Computed Drude plasma energy and density across crystals of two elements

Runs with r2SCAN in the unnamed plane-wave code give the Drude plasma energy and density of 11 crystals of two elements shown below.

```
crystal             Drude plasma energy (eV)  density (g/cm³)
LaSi2 (I4_1/amd)                       4.969             4.94
LaN2 (fluorite)                        5.333             5.58
CuPt (Pmmn)                            5.657            15.80
NiH (rock salt)                        5.835             7.96
AlRu5 (P-6m2)                          5.947            10.86
LiO (P4_2/mmc)                         5.989             1.84
IrB2 (P6_3/mmc)                        6.061            12.46
SrAg5 (P6/mmm)                         6.478             8.02
RhRu (P3m1)                            7.798            12.42
InAg3 (Cu3Au type)                     8.566             9.91
Al4Ag (I4/mmm)                         9.120             4.44
```

No clear trend links Drude plasma energy to density in this table. Splitting the table gives a mean Drude plasma energy of 8.055 eV for the 3 crystals that contain silver and 5.949 eV for the rest.